# Calculated mean nearest-neighbour distance, work function and surface energy: films that contain nickel

Below are mean nearest-neighbour distance, work function and surface energy for 16 films that contain nickel. The values were computed with PBE, using VASP.

<table>
<tr><th>crystal</th><th>crystal structure</th><th>film</th><th>mean nearest-neighbour distance (Å)</th><th>work function (eV)</th><th>surface energy (J/m²)</th></tr>
<tr><td>In4NiAg(100)</td><td>I422</td><td>10.2 Å</td><td>2.71</td><td>3.822</td><td>0.5</td></tr>
<tr><td>NiO(001)</td><td>rock salt</td><td>12.6 Å</td><td>2.06</td><td>4.303</td><td>0.6</td></tr>
<tr><td>NiAs(11-20)</td><td>NiAs type</td><td>7.3 Å</td><td>2.36</td><td>4.909</td><td>0.9</td></tr>
<tr><td>Ni2CuSn(100)</td><td>Ama2</td><td>4.3 Å</td><td>2.52</td><td>4.535</td><td>1.1</td></tr>
<tr><td>TiCoNiSi6(100)</td><td>I4mm</td><td>3.7 Å</td><td>2.36</td><td>4.665</td><td>1.3</td></tr>
<tr><td>NiGe(010)</td><td>Pnma</td><td>5.1 Å</td><td>2.33</td><td>4.442</td><td>1.4</td></tr>
<tr><td>CoNiMoSi6(100)</td><td>I4mm</td><td>3.6 Å</td><td>2.32</td><td>4.484</td><td>1.4</td></tr>
<tr><td>Ni2Ge(10-10)</td><td>P6_3/mmc</td><td>3.5 Å</td><td>2.36</td><td>4.545</td><td>1.5</td></tr>
<tr><td>NiPtSi2(100)</td><td>Pmn2_1</td><td>3.5 Å</td><td>2.25</td><td>4.576</td><td>1.5</td></tr>
<tr><td>ZrNi(010)</td><td>Cmcm</td><td>20.0 Å</td><td>2.65</td><td>3.608</td><td>1.6</td></tr>
<tr><td>VNiPd(110)</td><td>Imm2</td><td>4.3 Å</td><td>2.41</td><td>4.691</td><td>1.8</td></tr>
<tr><td>Ni2Pd(101)</td><td>I4/mmm</td><td>7.7 Å</td><td>2.45</td><td>4.686</td><td>1.8</td></tr>
<tr><td>HfNi2Si2(100)</td><td>I4/mmm</td><td>3.8 Å</td><td>2.33</td><td>4.422</td><td>2.0</td></tr>
<tr><td>CoNiCuMo(100)</td><td>I-4m2</td><td>7.2 Å</td><td>2.45</td><td>4.704</td><td>2.3</td></tr>
<tr><td>Ti2NiPtSi2(010)</td><td>Pmc2_1</td><td>21.7 Å</td><td>2.43</td><td>4.066</td><td>2.4</td></tr>
<tr><td>NiRu(11-20)</td><td>R-3m</td><td>7.9 Å</td><td>2.49</td><td>4.530</td><td>2.5</td></tr>
</table>

Sorting by work function gives no clear pattern in mean nearest-neighbour distance. Of the crystals listed, NiAs(11-20) has the largest work function and ZrNi(010) the smallest.